Worked example: substitution energy and maximum gap near the Fermi level of bismuth-doped crystals that contain sulfur

The substitution energy and maximum gap near the Fermi level of 9 bismuth-doped crystals that contain sulfur were calculated with PBEsol. The program was VASP. The results are in the table.

```
crystal,crystal structure,defect,substitution energy (eV),max. gap near the Fermi level (eV)
PtSeS,–,"Bi-doped, sheet, cell of 36 atoms",1.3,1.121
Zn3CdSeS3,R3m,"Bi-doped, cell of 32 atoms",2.4,1.438
ZrHfTi2S8,Pm,"Bi-doped, cell of 24 atoms",3.9,0.655
TiSn3SeS7,Cm,"Bi-doped, cell of 24 atoms",1.0,0.315
PtS,P4_2/mmc,"Bi-doped, cell of 32 atoms",1.2,0.349
Sb4Te3S3,–,"Bi-doped, sheet, cell of 20 atoms",1.3,0.363
MnHg2S3,I-4m2,"Bi-doped, cell of 24 atoms",0.8,0.254
MgZn4Se4S,R3m,"Bi-doped, cell of 30 atoms",2.2,1.298
SnS2,I-42d,"Bi-doped, cell of 30 atoms",1.6,1.115
```

Bi-doped ZrHfTi2S8 has the highest substitution energy in the table, 3.9 eV. The lowest substitution energy belongs to Bi-doped MnHg2S3, with 0.8 eV. There is a trend. A larger maximum gap near the Fermi level tends to go with a higher substitution energy. The trend has exceptions. One is Bi-doped PtSeS. Its maximum gap near the Fermi level is 1.121 eV, above the 0.655 eV of Bi-doped ZrHfTi2S8. But its substitution energy, 1.3 eV, is lower than the 3.9 eV of Bi-doped ZrHfTi2S8.

The energies below are for neutral defects, with atoms exchanged with the pure elements.